**Table of elastic constant C11, shear modulus and elastic constant C12 for crystals that contain gadolinium**

Listed here are 6 crystals that contain gadolinium together with their elastic constant C11, shear modulus and elastic constant C12, each obtained from a SevenNet-l3i5 calculation in SevenNet.

```
crystal    structure  C11 (GPa)  shear modulus (GPa)  C12 (GPa)
GdBi       rock salt        114                19.71         14
GdP        rock salt        175                44.22         42
GdAgPb      P6_3/mmc        106                22.47         56
GdFeCoGe2      I-4m2        183                48.60         79
Gd8SeS3O8      P-3m1        174                51.23         81
GdNiRuSi2      I-4m2        205                55.12         99
```

- Where the shear modulus is higher, the elastic constant C12 is mostly higher as well.
- GdP goes against this trend. Its shear modulus is higher than that of GdAgPb, 44.22 GPa against 22.47 GPa. Yet its elastic constant C12 is lower, 42 GPa against 56 GPa.
- Among these crystals, GdNiRuSi2 has the highest shear modulus, at 55.12 GPa, and GdBi the lowest, at 19.71 GPa.